## Results for formation energy, mean nearest-neighbour distance and band gap of crystals that contain selenium

The table lists the formation energy, mean nearest-neighbour distance and band gap of 12 crystals that contain selenium, as calculated with PBE in VASP 6.6.1.

```
crystal              formation energy (eV/atom)  mean nearest-neighbour distance (Å)  band gap (eV)
Gd8Se3SO8 (P-3m1)                         −3.09                                 2.45            1.5
Zn5Te2SeS2 (I-4m2)                        −0.60                                 2.48            0.9
V2Se8I (I422)                             −0.45                                 2.49            0.0
Mg5Cd3Se3S5 (Cm)                          −1.08                                 2.51            1.8
Zn5Hg3Se8 (P3m1)                          −0.49                                 2.52            0.0
Cd3Se2S (I-4m2)                           −0.62                                 2.63            0.6
MgHgSe2 (P3m1)                            −0.71                                 2.64            0.3
Zn3Cd3Te4Se2 (P3m1)                       −0.49                                 2.65            0.2
GaIn3Se6 (R3)                             −0.44                                 2.67            0.0
ZrTaNbSe6 (P3m1)                          −0.59                                 2.68            0.0
Cd3PbSe4 (R3m)                            −0.55                                 2.72            0.9
Mg4SnTeSe4 (R3m)                          −0.98                                 2.81            0.5
```

A mean band gap of 1.2 eV is found for the 4 crystals that contain sulfur, compared with 0.2 eV for the rest. A tendency is seen for the band gap to fall as the formation energy rises: a higher formation energy mostly goes with a smaller band gap. Against the trend, a higher formation energy is found for Cd3PbSe4 than for MgHgSe2 (−0.55 eV/atom and −0.71 eV/atom), whereas the band gap of Cd3PbSe4 is larger: 0.9 eV, compared with 0.3 eV. A further exception is found for Zn5Te2SeS2 and Mg4SnTeSe4: the formation energy of Zn5Te2SeS2 is higher (−0.60 eV/atom against −0.98 eV/atom), yet its band gap is larger (0.9 eV against 0.5 eV).

It should be kept in mind that the possibility of making all of these crystals is not shown by such calculations. Some of them exist only on paper.